Calculated ionisation energy, minimum direct gap and electron affinity of films with (010) faces that contain germanium

For 11 films with (010) faces that contain germanium, the table gives the ionisation energy, minimum direct gap and electron affinity as calculated with r2SCAN in GPAW.

```
crystal        crystal structure              film  ionisation energy (eV)  minimum direct gap (eV)  electron affinity (eV)
GeSe2O6(010)              P2_1/c             7.0 Å                     7.7                     3.81                    3.94
SiGeO4(010)                 Cmmm             9.2 Å                     7.9                     2.75                    5.13
HfGeO4(010)                 Cmmm            13.3 Å                     7.7                     1.94                    5.74
Si2Ge3Sn(010)               Imm2   6.1 Å, H-capped                     4.4                     1.32                    3.13
Si2Ge(010)                  Imm2  11.7 Å, H-capped                     4.7                     1.18                    3.49
TiGeO4(010)                 Cmmm             9.6 Å                     7.8                     1.15                    6.61
GeSnTe2(010)                  Cm            12.9 Å                     4.8                     0.89                    4.03
Si3Ge(010)                Pmc2_1  13.4 Å, H-capped                     4.5                     0.89                    3.64
SiGe3(010)                  Imm2  19.6 Å, H-capped                     4.3                     0.57                    3.76
Ca2Ge(010)                  Pnma             7.2 Å                     3.3                     0.24                    3.04
Ca2GeSn(010)                Amm2             4.6 Å                     2.9                     0.24                    2.68
```

Crystals with a larger electron affinity tend to have a higher ionisation energy as well, though not without exception. The tendency does not hold for SiGe3(010) and Si2Ge(010). Although SiGe3(010) has a larger electron affinity (3.76 eV, compared with 3.49 eV), its ionisation energy is lower: 4.3 eV against 4.7 eV.

Averaged over the 4 crystals that contain oxygen, the ionisation energy is 7.8 eV. Over the remaining crystals it is 4.1 eV. No crystal here exceeds SiGeO4(010) in ionisation energy, and none falls below Ca2GeSn(010).